### Table of maximum atomic spin moment and density of states near the Fermi level for films that contain molybdenum

The table lists 9 films that contain molybdenum with their maximum atomic spin moment and density of states near the Fermi level. Every value comes from my r2SCAN calculations in the unnamed code. The crystal structures I started from were relaxed with PBEsol.

| crystal | crystal structure | film | max. spin moment of an atom (μB) | DOS within 0.2 eV of the Fermi level (states/eV per atom) |
|---|---|---|---|---|
| GaMo4Se8(001) | F-43m | 15.2 Å | 0.197 | 0.26 |
| VWMo3C5(010) | – | 14 Å, V at the surface | 0.754 | 0.23 |
| FeOsMoB4(001) | – | 12 Å, Os at the surface | 0.993 | 0.37 |
| CrW2MoN4(010) | Cm | 4.2 Å | 1.374 | 0.32 |
| Co2NiMo2(110) | I4/mmm | 7.4 Å | 1.748 | 0.93 |
| Fe2MoB4(001) | Immm | 18.7 Å | 1.980 | 0.38 |
| FeMoSi2(100) | P2_1 | 9.3 Å | 2.221 | 0.56 |
| Mn2CrMoAs4(010) | – | 12 Å, Mo at the surface | 2.678 | 0.60 |
| MgMnMo2N4(11-20) | P-3m1 | 5.7 Å | 3.031 | 0.39 |

Where the density of states near the Fermi level is higher, the maximum atomic spin moment is mostly larger as well. I'd point out Co2NiMo2(110) and MgMnMo2N4(11-20) as a counterexample. Co2NiMo2(110) has a density of states near the Fermi level of 0.93 states/eV per atom and MgMnMo2N4(11-20) one of 0.39 states/eV per atom, while their maximum atomic spin moments are 1.748 μB and 3.031 μB, so the maximum atomic spin moment of Co2NiMo2(110) is smaller. Of all the crystals here, Co2NiMo2(110) has the highest density of states near the Fermi level, 0.93 states/eV per atom, and VWMo3C5(010) the lowest density of states near the Fermi level, 0.23 states/eV per atom.